## Poisson's ratio and shear modulus, calculated for crystals of space group R3m that contain nitrogen

The table lists the Poisson's ratio and shear modulus of 20 crystals of space group R3m that contain nitrogen, calculated with MACE-MPA-0 in MACE 0.3.16. The mean atomic mass is not a calculated result but follows from the formula.

```
crystal,Poisson's ratio,mean atomic mass (u),shear modulus (GPa)
CuSeCN,0.402,42,9.7
Al3InSb3N,0.378,72,16.9
ZrVSiN,0.365,46,37.0
CuTeCN,0.364,54,11.7
HfTi2Ta2N5,0.349,71,93.4
Al8P7N,0.338,28,35.5
In5P4N,0.324,71,28.5
Hf2V2N3,0.317,72,95.5
Ga5AsP3N,0.311,53,34.1
HfTi2Nb2N5,0.310,53,123.1
YSc2Ga2N5,0.303,39,81.2
HfMoCN,0.296,75,114.2
AlGaPN,0.291,35,42.8
Ti2NbVN4,0.290,37,124.0
HfTi2V2N5,0.288,45,117.7
ScAlIn2N4,0.270,45,103.1
Y2ScAlN4,0.261,38,104.9
YScIn2N4,0.258,52,92.8
Sc4Al3N7,0.235,26,141.1
YSc3AlN5,0.221,32,131.6
```

The highest shear modulus belongs to Sc4Al3N7 and the lowest shear modulus to CuSeCN. As a tendency, a higher shear modulus goes with a lower Poisson's ratio. HfTi2Nb2N5 and YScIn2N4 run against this: HfTi2Nb2N5 has the higher shear modulus (123.1 GPa against 92.8 GPa), yet its Poisson's ratio is higher, 0.310 against 0.258. Another exception is HfTi2Ta2N5. Although it has a higher shear modulus than Ga5AsP3N (93.4 GPa compared with 34.1 GPa), its Poisson's ratio of 0.349 is higher than the 0.311 found for Ga5AsP3N. Moving one element down its group gives HfTi2V2N5 117.7 GPa, HfTi2Nb2N5 123.1 GPa, HfTi2Ta2N5 93.4 GPa, and the shear modulus does not change in one direction.